This section reports calculated mean nearest-neighbour distance and band gap for 14 films that contain tellurium. All values come from PBE calculations carried out in GPAW 26.7.0.

```
crystal            crystal structure    film  mean nearest-neighbour distance (Å)  band gap (eV)
AlAgTeSe(010)                     Cc   4.4 Å                                 2.51          2.648
Zn2TeS(11-20)                    R3m   6.2 Å                                 2.39          1.877
Mg2Cd3Te4Se(010)                  Cm   9.2 Å                                 2.72          1.799
Zn3Te2S(100)                   I-4m2   4.2 Å                                 2.44          1.784
CdSnTe2(11-20)                  R-3m   4.4 Å                                 2.85          0.845
TeSe(100)                         C2  11.0 Å                                 2.52          0.715
Ge2SnTeSe2(11-20)               P3m1   6.2 Å                                 2.61          0.653
ZnHg2Te3(010)                   Imm2  13.8 Å                                 2.73          0.587
GeSnTeSe(11-20)                  R3m   6.3 Å                                 2.66          0.537
MnCdTe2(100)                  Pmn2_1   6.9 Å                                 2.72          0.521
TaTe4(100)                    P4/mcc   6.6 Å                                 2.89          0.000
HfWTe8(110)                     P422   9.3 Å                                 2.82          0.000
ReTe2(001)                      Pa-3  13.1 Å                                 2.65          0.000
InTe(10-10)                NiAs type  11.2 Å                                 3.07          0.000
```

In terms of mean nearest-neighbour distance, InTe(10-10) (3.07 Å) and Zn2TeS(11-20) (2.39 Å) mark the two ends of the range. On balance, a larger band gap goes with a smaller mean nearest-neighbour distance in this set. CdSnTe2(11-20) and ReTe2(001) illustrate an exception: the band gap of CdSnTe2(11-20) (0.845 eV) is larger than that of ReTe2(001) (0.000 eV), but the mean nearest-neighbour distance of CdSnTe2(11-20) (2.85 Å) is larger than that of ReTe2(001) (2.65 Å).